Point defects in crystals that contain indium: calculated maximum shift of a host atom, outward shift of the neighbours and defect formation energy

Listed below are 8 point defects in crystals that contain indium, each with its maximum shift of a host atom, outward shift of the neighbours and defect formation energy as calculated with PBEsol in VASP.

| crystal | crystal structure | defect | max. shift of a host atom (Å) | mean outward shift of neighbours (Å) | defect formation energy (eV) |
|---|---|---|---|---|---|
| Al5InP6 | P3m1 | P vacancy (site 2 of 6), cell of 47 atoms | 0.426 | −0.17 | 3.89 |
| AlInCu2O4 | P-3m1 | Al-on-In antisite, cell of 32 atoms | 0.195 | −0.19 | −4.22 |
| InAlN2 | Cm | Al vacancy (site 2 of 3), cell of 35 atoms | 0.321 | 0.25 | 9.47 |
| In4Sb3As | P-43m | As vacancy, cell of 31 atoms | 0.335 | −0.33 | 2.55 |
| AlIn2N3 | P3m1 | Al vacancy (site 2 of 2), cell of 35 atoms | 0.598 | 0.52 | 8.06 |
| In3SbAs2 | Cm | As-on-Sb antisite (site 2 of 2), cell of 24 atoms | 0.168 | −0.12 | −0.30 |
| Ga2InAs2N | P3m1 | In-on-Ga antisite (next to 4 As), cell of 24 atoms | 0.174 | 0.12 | 0.71 |
| AlIn5N6 | P3m1 | N vacancy (site 6 of 6), cell of 35 atoms | 0.173 | 0.17 | 2.24 |

Where the maximum shift of a host atom is larger, the defect formation energy is usually higher too. An exception appears with the P vacancy in Al5InP6 and the Al vacancy in InAlN2. Although the P vacancy in Al5InP6 has the larger maximum shift of a host atom (0.426 Å against 0.321 Å), its defect formation energy of 3.89 eV is lower than the 9.47 eV of the Al vacancy in InAlN2. Another counterexample involves the Al-on-In antisite in AlInCu2O4 and the N vacancy in AlIn5N6. The maximum shift of a host atom of the Al-on-In antisite in AlInCu2O4 is larger, at 0.195 Å against 0.173 Å for the N vacancy in AlIn5N6, whereas its defect formation energy, −4.22 eV, is lower than that of the N vacancy in AlIn5N6, 2.24 eV. Across the table, the maximum shift of a host atom is largest for the Al vacancy in AlIn2N3 (0.598 Å) and smallest for the As-on-Sb antisite in In3SbAs2 (0.168 Å).

Here the defects carry no charge, and their energies assume exchange of atoms with the pure elements.